# Table of maximum gap near the Fermi level and maximum atomic spin moment for point defects in crystals that contain nitrogen

What follows is a table of maximum gap near the Fermi level and maximum atomic spin moment for 9 point defects in crystals that contain nitrogen, computed with VASP 6.6.1 at the HSE06 level. The geometries come from an earlier relaxation with r2SCAN and were kept as they were for the present calculations.

```
crystal  crystal structure                                      defect  max. gap near the Fermi level (eV)  max. spin moment of an atom (μB)
BN             zinc blende                  Cd-doped, cell of 54 atoms                               4.238                              0.14
Si3N4                Fd-3m                                     3.12% C                               3.333                              0.29
SiN2                  Pa-3                  Sb-doped, cell of 24 atoms                               3.163                              0.30
AlN               wurtzite                  Ge-doped, cell of 48 atoms                               2.407                              0.33
ZnGeN2                R-3m                Ge vacancy, cell of 27 atoms                               1.637                              0.34
Si5GeN8                 Pm                                      20% Ga                               4.113                              0.45
Al5GaN6               P3m1  Al vacancy (site 1 of 5), cell of 47 atoms                               1.746                              0.54
GaN               wurtzite                  Rh-doped, cell of 36 atoms                               1.173                              1.37
InN               wurtzite                  Fe-doped, cell of 36 atoms                               0.722                              4.03
```

The maximum gap near the Fermi level ranges from 0.722 eV for Fe-doped InN up to 4.238 eV for Cd-doped BN. Across the table, crystals with a larger maximum atomic spin moment tend to have a smaller maximum gap near the Fermi level, although the trend is not strict. Set against Sb-doped SiN2, Si5GeN8 with 20% Ga breaks the pattern: with 0.45 μB its maximum atomic spin moment is larger than the 0.30 μB of Sb-doped SiN2, but with 4.113 eV its maximum gap near the Fermi level is larger than the 3.163 eV of Sb-doped SiN2. Splitting the table into the 3 crystals that contain silicon and all others gives mean maximum gaps near the Fermi level of 3.536 eV and 1.987 eV, respectively.